Crystals that contain arsenic, computed effective hole mass and band gap

The table lists the effective hole mass and band gap of 10 crystals that contain arsenic, calculated with PBE in SIESTA 5.4.2. The crystal structures were relaxed beforehand with PBEsol. Mean atomic mass: from the formula, not computed.

```
crystal               hole mass (mₑ)  band gap (eV)  mean atomic mass (u)
Al5GaSbAs5 (Pm)                0.242           0.92                  58.4
Al3In3Sb2As3P (P31m)           0.151           0.58                  77.1
Al2Ga3As2P3 (Imm2)             0.224           1.50                  50.6
Al2BAsP2 (Imm2)                0.308           0.65                  33.6
Y2AlGaAs4 (Cm)                 1.270           0.50                  71.8
Al6AsP5 (Pm)                   0.330           1.37                  32.6
Al5InAs3P3 (P1)                0.275           1.50                  47.3
Ga3In2As3P2 (Cm)               0.101           0.60                  72.6
LiScAs2O7 (C2)                 3.443           3.59                  28.5
Al5InAs2P4 (P1)                0.293           1.47                  43.6
```

Ga3In2As3P2 sits at the bottom in effective hole mass with 0.101 mₑ. LiScAs2O7 sits at the top with 3.443 mₑ. A higher mean atomic mass mostly goes with a smaller effective hole mass in this table. Compare Y2AlGaAs4 and Al5InAs3P3: mean atomic mass 71.8 u against 47.3 u, effective hole mass 1.270 mₑ against 0.275 mₑ. Despite the higher mean atomic mass, Y2AlGaAs4 has the larger effective hole mass.